**Calculated defect formation energy and outward shift of the neighbours of silicon vacancies**

The 8 silicon vacancies considered here were each calculated with PBEsol, using VASP, and their defect formation energy and outward shift of the neighbours are collected in the table.

\begin{tabular}{lrrrr}
\hline
crystal & crystal structure & defect & defect formation energy (eV) & mean outward shift of neighbours (Å) \\
\hline
NiPdSi4 & R-3m & Si vacancy (10-fold site), cell of 23 atoms & 0.7 & -0.03 \\
Si5C & P3m1 & Si vacancy (site 2 of 5), cell of 23 atoms & 1.7 & -0.42 \\
Si & C2/m & Si vacancy (site 1 of 4), cell of 31 atoms & 2.8 & -0.31 \\
Si15C & Amm2 & Si vacancy (site 8 of 11), cell of 31 atoms & 3.0 & 0.17 \\
PtIrSi2 & Pmc2\_1 & Si vacancy (next to 4 Ir, 2 Pt and 2 Si), cell of 31 atoms & 3.3 & -0.01 \\
Si5GeSnC5 & Cm & Si vacancy (site 2 of 5), cell of 35 atoms & 3.9 & 0.34 \\
Si5GeN8 & Pm & Si vacancy (site 1 of 5), cell of 27 atoms & 11.9 & 0.10 \\
Si3GeO8 & P2/m & Si vacancy (site 2 of 2), cell of 47 atoms & 14.3 & 0.13 \\
\hline
\end{tabular}

For most pairs of crystals in the table, the one with the higher defect formation energy also has the larger outward shift of the neighbours. An exception is the Si vacancy in Si5GeN8. Its defect formation energy (11.9 eV) is higher than that of the Si vacancy in Si15C (3.0 eV), yet its outward shift of the neighbours, 0.10 Å, is smaller than the 0.17 Å of the Si vacancy in Si15C. Taking separately the 3 crystals that contain germanium, one finds a mean defect formation energy of 10.0 eV for them and of 2.3 eV for the rest. Defect energies are given for neutral defects, taking the pure elements as the source and sink of exchanged atoms.